### A comparison of Young's modulus and effective electron mass in crystals that contain aluminium

The table below lists the Young's modulus and effective electron mass of 13 crystals that contain aluminium, calculated with PBE in the unnamed plane-wave code.

```
crystal                Young's modulus (GPa)  electron mass (mₑ)
AlGaSbAs (I2_12_12_1)                  84.35                0.04
MgAlInS4 (Imma)                        77.57                0.37
Cr3AlCd2S8 (R-3m)                      87.60                0.32
Al2Ga3InN6 (Cm)                       240.76                0.19
Al5Sb2As2P (Cm)                        89.88                0.37
Mg2AlIn3S8 (R-3m)                      70.56                0.39
Al2GaIn3As3P3 (P31m)                   84.59                0.06
YAlGaN3 (Cc)                          174.03                0.68
AlGaInN3 (Cm)                         209.78                0.13
Al7InAs2P6 (C2)                       108.19                0.37
Sr6AlGaN6 (P-6)                        89.11                0.19
LaScAl2O6 (P-3m1)                     176.92                0.41
Al6AsP5 (P31m)                        112.03                0.33
```

With a Young's modulus of 240.76 GPa, Al2Ga3InN6 stands at the top of the set. Mg2AlIn3S8 stands at the bottom, with 70.56 GPa. The data do not indicate a systematic dependence of the Young's modulus on the effective electron mass. The 4 crystals that contain nitrogen have a mean Young's modulus of 178.42 GPa, compared with 99.08 GPa for the remaining ones. Calculations of this kind do not establish whether all of these crystals can be made, and some of them exist only on paper.